### Calculated density and mean nearest-neighbour distance for crystals that contain boron

This table gathers calculated density and mean nearest-neighbour distance for 20 crystals that contain boron. The calculations were done in Quantum ESPRESSO 7.5 with PBEsol. Unlike the other columns, the mean atomic mass is not calculated here but taken from the formula.

| crystal | density (g/cm³) | mean nearest-neighbour distance (Å) | mean atomic mass (u) |
|---|---|---|---|
| Al2BP3 (I-4m2) | 2.53 | 2.20 | 26.3 |
| Al2B2PN3 (Amm2) | 3.12 | 1.77 | 18.6 |
| ScBP2 (P3m1) | 3.12 | 2.11 | 29.4 |
| B7P2N5 (I-4m2) | 3.36 | 1.65 | 14.8 |
| ScAl2BN4 (P-42m) | 3.43 | 1.77 | 20.7 |
| BN (wurtzite) | 3.50 | 1.56 | 12.4 |
| ScBN2 (P-4m2) | 3.64 | 1.77 | 20.9 |
| GaBP2 (P3m1) | 3.80 | 2.07 | 35.6 |
| Ga2BP3 (I-4m2) | 3.97 | 2.19 | 40.5 |
| Al5B2As7 (R3m) | 3.98 | 2.29 | 48.6 |
| CrFeB8 (P2/m) | 4.52 | 1.77 | 19.4 |
| TaNbB2O8 (I-4m2) | 6.63 | 1.56 | 35.3 |
| B3BiAs2 (P3m1) | 6.89 | 2.10 | 65.2 |
| FeB (Cmcm) | 7.15 | 1.96 | 33.3 |
| MnCoB2 (Pmn2_1) | 7.20 | 1.96 | 33.9 |
| Ni6BC2 (P-62m) | 8.41 | 1.99 | 43.0 |
| Ru4GeB (P4mm) | 10.43 | 2.26 | 81.3 |
| TaNbB2 (Amm2) | 11.00 | 2.14 | 73.9 |
| Ta2Nb2WB5 (R-3m) | 11.17 | 2.26 | 78.6 |
| HfTaB4 (Pmmm) | 11.91 | 2.01 | 67.1 |

On the whole, the mean atomic mass goes up with the density: where the density is higher, the mean atomic mass tends to be higher too. Not every pair fits. BN has a density of 3.50 g/cm³ and Al2BP3 one of 2.53 g/cm³, so the density of BN is higher, but the mean atomic mass of BN is lower: 12.4 u, compared with 26.3 u for Al2BP3. It may seem odd that Al2BP3 is less dense than BN while its atoms are heavier. The explanation is the volume per atom, which is 17.229 Å³ for Al2BP3 and 5.885 Å³ for BN. Because density is the mean atomic mass divided by this volume, the larger room per atom decides the comparison. A similar exception appears for MnCoB2 and Al5B2As7. Here the density of MnCoB2 is higher, 7.20 g/cm³ against 3.98 g/cm³ for Al5B2As7, but the mean atomic mass of MnCoB2 is lower: 33.9 u compared with 48.6 u. The lower density of Al5B2As7 compared with MnCoB2 comes from the space its atoms occupy. Its volume per atom is 20.270 Å³, against 7.808 Å³ for MnCoB2, and since density is the mean atomic mass over the volume per atom, this outweighs the heavier atoms of Al5B2As7. The density spans from 2.53 g/cm³ for Al2BP3 to 11.91 g/cm³ for HfTaB4.